**Grüneisen parameter, entropy at 298 K and band gap in crystals that contain strontium**

For 6 crystals that contain strontium, the Grüneisen parameter, entropy at 298 K and band gap given below were obtained from PBEsol calculations performed in VASP 6.6.1.

```
crystal     structure  Grüneisen parameter at 300 K  entropy at 298 K (J/(K·mol of atoms))  band gap (eV)
SrCu2Ge2       I4/mmm                         1.769                                  37.40           0.00
SrCaRu4P4        Cmmm                         1.626                                  26.40           0.00
SrCaFe4As4       Cmmm                         1.563                                  29.23           0.00
Ba3SrS4         Pm-3m                         1.491                                  38.56           2.08
SrCa3S4         Pm-3m                         1.492                                  29.79           2.18
SrCaS2         P4/mmm                         1.514                                  31.46           2.21
```

The 3 crystals that contain sulfur have a mean band gap of 2.16 eV, the others one of 0.00 eV. Crystals with a larger Grüneisen parameter tend to have a smaller band gap. SrCaS2 and Ba3SrS4 depart from this tendency. SrCaS2 has the larger Grüneisen parameter (1.514 against 1.491), yet its band gap (2.21 eV) is larger than that of Ba3SrS4 (2.08 eV).